## A comparison of band gap and ionisation energy among films with (110) faces

For 13 films with (110) faces, the band gap and ionisation energy were calculated with HSE06@PBE using GPAW, and the results are collected in the following table. All structures entering these calculations had previously been relaxed with r2SCAN.

\begin{tabular}{lrrrr}
\hline
crystal & crystal structure & film & band gap (eV) & ionisation energy (eV) \\
\hline
SiGe2Sn(110) & I-42d & 8.4 Å, H-capped & 1.7 & 4.8 \\
LiMgAs(110) & half-Heusler & 11.0 Å & 2.1 & 5.0 \\
SnO2(110) & rutile & 10.1 Å & 2.2 & 8.5 \\
ZnTe(110) & zinc blende & 8.7 Å & 2.6 & 5.7 \\
SiGe(110) & zinc blende & 4.0 Å, H-capped & 2.9 & 5.4 \\
SnC(110) & zinc blende & 5.4 Å, H-capped & 3.1 & 5.1 \\
SrC2(110) & I4/mmm & 5.8 Å & 3.3 & 5.5 \\
Li2S(110) & antifluorite & 8.1 Å & 4.5 & 6.1 \\
SiO2(110) & C222\_1 & 8.8 Å & 4.7 & 8.3 \\
Na2PtH6(110) & Fm-3m & 7.7 Å & 4.7 & 6.9 \\
HfO2(110) & I4\_1/amd & 7.0 Å & 5.1 & 7.1 \\
ZrO2(110) & I4\_1/amd & 7.1 Å & 5.2 & 7.1 \\
AlPO4(110) & C222\_1 & 10.2 Å & 7.2 & 9.4 \\
\hline
\end{tabular}

Among all entries, the largest band gap is found for AlPO4(110) and the smallest band gap for SiGe2Sn(110), with values of 7.2 eV and 1.7 eV respectively. In these crystals, a higher ionisation energy generally goes along with a larger band gap. Comparing SnO2(110) with Li2S(110) shows a departure from the tendency: SnO2(110) has the higher ionisation energy (8.5 eV versus 6.1 eV) but the smaller band gap (2.2 eV versus 4.5 eV). Separating the table into the 3 crystals that contain tin and the rest gives mean values of the band gap of 2.3 eV and 4.2 eV respectively.